Listed are 17 crystals of space group Fm-3m that contain oxygen with their lattice parameter a, minimum optical phonon frequency and maximum zone-centre phonon frequency without LO shift, as calculated in SevenNet with SevenNet-0.

| crystal | a (Å) | min. optical phonon at Γ (cm⁻¹) | max. phonon at Γ, no LO shift (cm⁻¹) |
|---|---|---|---|
| Mg2HfTiO6 | 7.91 | -298.6 | 946.0 |
| Ca2CuWO6 | 7.90 | -223.7 | 844.2 |
| Ca2TiSnO6 | 7.96 | -217.6 | 843.7 |
| Ca2TiRuO6 | 7.82 | -208.9 | 823.6 |
| Ca2TiMnO6 | 7.67 | -193.8 | 806.9 |
| Ce2ZrZnO6 | 8.15 | -291.7 | 800.3 |
| Ti2SnPbO6 | 7.92 | -209.4 | 785.8 |
| ZrSnPb2O6 | 8.32 | -161.7 | 781.3 |
| Sr2ZrPbO6 | 8.48 | -180.7 | 780.4 |
| La2TiZnO6 | 7.93 | -244.6 | 777.7 |
| TiSnPb2O6 | 8.10 | -136.8 | 765.8 |
| HfNbPb2O6 | 8.27 | -89.3 | 748.3 |
| BaTi2SnO6 | 7.98 | -225.8 | 747.2 |
| Ba2TlReO6 | 8.89 | -154.2 | 722.3 |
| Ba2RuSnO6 | 8.29 | 36.1 | 689.2 |
| Sr2CuTeO6 | 8.03 | -129.7 | 649.6 |
| Ba2ZrTaO6 | 8.39 | 89.7 | 637.2 |

Of the crystals listed, Ba2TlReO6 had the largest lattice parameter a, 8.89 Å, and Ca2TiMnO6 the smallest lattice parameter a, 7.67 Å. A tendency showed between lattice parameter a and maximum zone-centre phonon frequency without LO shift: as one rose, the other mostly fell. The comparison of Sr2ZrPbO6 with Sr2CuTeO6 ran the other way. With 8.48 Å against 8.03 Å, Sr2ZrPbO6 had the larger lattice parameter a, yet its maximum zone-centre phonon frequency without LO shift of 780.4 cm⁻¹ was higher than the 649.6 cm⁻¹ of Sr2CuTeO6. Crystals that contain titanium, 8 in all, averaged 7.91 Å in lattice parameter a, against 8.30 Å for the remaining ones. Negative values in the phonon table stood for imaginary frequencies. Where they appeared, the structure was not stable in the form given.